**Table of ionisation energy, electron affinity and minimum direct gap: sheets that contain tellurium**

Below are the ionisation energy, electron affinity and minimum direct gap of 10 sheets that contain tellurium, all calculated in GPAW 26.7.0 at the PBE0@PBE level. Before these calculations, the structures were relaxed using r2SCAN+D3(BJ).

<table>
<tr><th>crystal</th><th>form</th><th>ionisation energy (eV)</th><th>electron affinity (eV)</th><th>minimum direct gap (eV)</th></tr>
<tr><td>GaTe</td><td>single layer</td><td>5.66</td><td>2.9</td><td>2.78</td></tr>
<tr><td>Ga5InTe6</td><td>single layer</td><td>6.03</td><td>3.2</td><td>3.07</td></tr>
<tr><td>Ga4TeSe3</td><td>2 layers</td><td>5.91</td><td>3.2</td><td>2.69</td></tr>
<tr><td>In2Te5</td><td>2 layers</td><td>5.69</td><td>3.5</td><td>2.37</td></tr>
<tr><td>BiSb3Te6</td><td>single layer</td><td>5.61</td><td>3.8</td><td>1.83</td></tr>
<tr><td>Bi3SbTe6</td><td>single layer</td><td>5.86</td><td>3.9</td><td>2.13</td></tr>
<tr><td>Bi5SbTe9</td><td>2 layers</td><td>5.50</td><td>4.1</td><td>1.44</td></tr>
<tr><td>Bi2Sb2Te5S</td><td>2 layers</td><td>5.42</td><td>4.1</td><td>1.34</td></tr>
<tr><td>Bi2Sb4Te3Se6</td><td>single layer</td><td>6.03</td><td>4.2</td><td>1.95</td></tr>
<tr><td>BiSb3Te3Se3</td><td>2 layers</td><td>5.47</td><td>4.3</td><td>1.21</td></tr>
</table>

The 3 crystals that contain gallium average 5.87 eV in ionisation energy, the others 5.65 eV. In most pairs of crystals, the one with the higher ionisation energy also has the larger minimum direct gap. Bi2Sb4Te3Se6 goes against this: its ionisation energy is higher than that of GaTe (6.03 eV against 5.66 eV), yet its minimum direct gap is smaller (1.95 eV against 2.78 eV).